# Results for crystals that contain gallium: density of states near the Fermi level, volume per atom and density

The table lists the density of states near the Fermi level, volume per atom and density of 9 crystals that contain gallium, calculated with PBE+D4 in CP2K. Unlike the other columns, the mean atomic mass comes from the formula alone and was not calculated.

```
crystal	structure	DOS within 0.2 eV of the Fermi level (states/eV per atom)	volume per atom (Å³)	mean atomic mass (u)	density (g/cm³)
Al2Ga2AsN3	P3m1	0.2	13.230	38.8	4.87
Ga2PN	P3m1	0.1	15.658	46.1	4.89
GaS	rock salt	0.4	17.550	50.9	4.82
GaInO2	R3m	0.1	15.523	54.1	5.79
Ga4As3N	P3m1	0.1	19.992	64.7	5.37
GaInSbN	Pm	0.2	21.788	80.1	6.10
GaInAs2	R-3m	0.5	20.865	83.6	6.65
Ga2Au	antifluorite	0.3	18.919	112.1	9.84
GaIn3Bi4	Pmm2	0.3	28.916	156.3	8.97
```

The largest volume per atom belongs to GaIn3Bi4, at 28.916 Å³. The smallest volume per atom belongs to Al2Ga2AsN3, at 13.230 Å³. As a tendency, a larger volume per atom goes with a higher mean atomic mass. A few crystals may depart from it. The trend does not hold for GaInSbN and Ga2Au. Although GaInSbN has the larger volume per atom, 21.788 Å³ compared with 18.919 Å³, its mean atomic mass of 80.1 u is lower than that of Ga2Au, 112.1 u. If we take only the 4 crystals that contain indium, the mean volume per atom is 21.773 Å³. The crystals outside this group give a mean of 17.070 Å³.